Elastic constant C13 and density of crystals that contain selenium

We calculated the elastic constant C13 and density of 7 crystals that contain selenium with PBE, using VASP 6.6.1. The results are shown in the table below.

```
crystal    structure  C13 (GPa)  density (g/cm³)
NaAgSe        I4/mmm        8.4              3.6
AlCuSeS          R3m       14.0              4.0
MgAlGaSe4        R3m       14.9              4.2
MgBeSe2       P6_3mc       32.7              3.6
AlInSe3     P6_3/mmc       33.0              5.0
ZnCd3SeS3       P3m1       36.8              4.7
BeCd2SeS2       P3m1       40.4              4.5
```

It is instructive to compare MgBeSe2 with AlInSe3. Their elastic constant C13 is almost the same (32.7 GPa and 33.0 GPa), yet the density is 3.6 g/cm³ for MgBeSe2 and 5.0 g/cm³ for AlInSe3. There is a tendency in the table: where the elastic constant C13 is higher, the density is usually higher as well. It is a tendency, not a strict law, so some crystals may not follow it. BeCd2SeS2 does not follow this pattern. Its elastic constant C13 of 40.4 GPa is higher than the 33.0 GPa of AlInSe3, yet its density, 4.5 g/cm³, is lower than that of AlInSe3 (5.0 g/cm³).